# Comparing minimum direct gap, effective electron mass and volume per atom among crystals of space group I4mm

The table below lists the calculated minimum direct gap, effective electron mass and volume per atom of 8 crystals of space group I4mm, obtained with PBEsol in VASP 6.6.1. The mean atomic mass in the table requires no calculation, since it follows from the formula.

```
crystal	minimum direct gap (eV)	electron mass (mₑ)	volume per atom (Å³)	mean atomic mass (u)
SrLi2TaNbO7	2.00	0.4	11.7	41
KLi2CuO2	3.05	0.9	13.0	25
Mg2ZrTiO6	3.01	0.5	13.3	28
RbLi2CuO2	3.04	0.7	13.6	32
Sr3HfTiO7	2.10	0.7	13.7	50
Ba3HfGeO7	2.81	0.6	14.6	65
Ba3ZrHfO7	3.32	0.5	15.8	66
ScBiSeO2	1.98	0.3	16.3	73
```

The largest volume per atom in the table belongs to ScBiSeO2 (16.3 Å³), and the smallest to SrLi2TaNbO7 (11.7 Å³). Broadly, crystals with a larger volume per atom also tend to have a higher mean atomic mass. Not every crystal follows this pattern. Compare Mg2ZrTiO6 and SrLi2TaNbO7, whose volume per atom values are 13.3 Å³ and 11.7 Å³, respectively. Although the volume per atom of Mg2ZrTiO6 is larger, its mean atomic mass (28 u) is lower than that of SrLi2TaNbO7 (41 u). The 3 crystals that contain lithium have a mean volume per atom of 12.8 Å³, compared with 14.7 Å³ for the rest.